SIESTA 5.4.2 calculations at the AM05 level provide the lattice parameter b and Fermi velocity listed here for 6 crystals of space group Fmmm.

```
crystal  b (Å)  mean Fermi velocity (×10⁵ m/s)
TaMo2    4.543                            7.65
Fe2Pd    3.671                            3.44
WMo2     4.441                            7.82
Fe2Co    3.976                            3.49
MnFe2    3.900                            3.05
NbMo2    4.518                            7.86
```

Fermi velocity ranges from 3.05 ×10⁵ m/s for MnFe2 to 7.86 ×10⁵ m/s for NbMo2. Where the Fermi velocity is higher, the lattice parameter b tends to be larger too. One exception is Fe2Pd: its Fermi velocity is higher than that of MnFe2 (3.44 ×10⁵ m/s against 3.05 ×10⁵ m/s), yet its lattice parameter b is smaller (3.671 Å against 3.900 Å). Averaged over the 3 crystals that contain molybdenum, the Fermi velocity is 7.78 ×10⁵ m/s. For the rest it is 3.33 ×10⁵ m/s.